For 9 films with (100) faces, the net spin moment per atom and density of states near the Fermi level were calculated with RPBE, using SIESTA. The table collects the results. The crystal structures had been relaxed with PBEsol before these calculations.

```
crystal         crystal structure    film  net moment per atom (μB)  DOS within 0.2 eV of the Fermi level (states/eV per atom)
Ni4Pt(100)                   C2/m  10.8 Å                     0.631                                                       1.60
CoNiRu(100)                P2_1/m   8.7 Å                     0.812                                                       1.54
Mn2Fe2Co(100)                C2/m  11.5 Å                     2.130                                                       1.14
Mn2Sb(100)                 P4/nmm   9.7 Å                     1.677                                                       1.02
Mn2FeSn(100)                 Ama2   4.2 Å                     2.303                                                       0.93
NbVO4(100)                  I-4m2   7.7 Å                     0.329                                                       0.48
VO2(100)                 P4_2/mnm  11.3 Å                     0.333                                                       0.42
TiNbO4(100)                 I-4m2   5.9 Å                     0.040                                                       0.36
Sr2NbRuO6(100)               I4/m  11.1 Å                     0.100                                                       0.30
```

The net spin moment per atom and the density of states near the Fermi level tend to rise together: a larger net spin moment per atom usually comes with a higher density of states near the Fermi level. Compare Mn2FeSn(100) with Ni4Pt(100): a larger net spin moment per atom for Mn2FeSn(100) (2.303 μB against 0.631 μB) comes with a lower density of states near the Fermi level (0.93 states/eV per atom against 1.60 states/eV per atom). The highest density of states near the Fermi level belongs to Ni4Pt(100) (1.60 states/eV per atom), the lowest density of states near the Fermi level to Sr2NbRuO6(100) (0.30 states/eV per atom).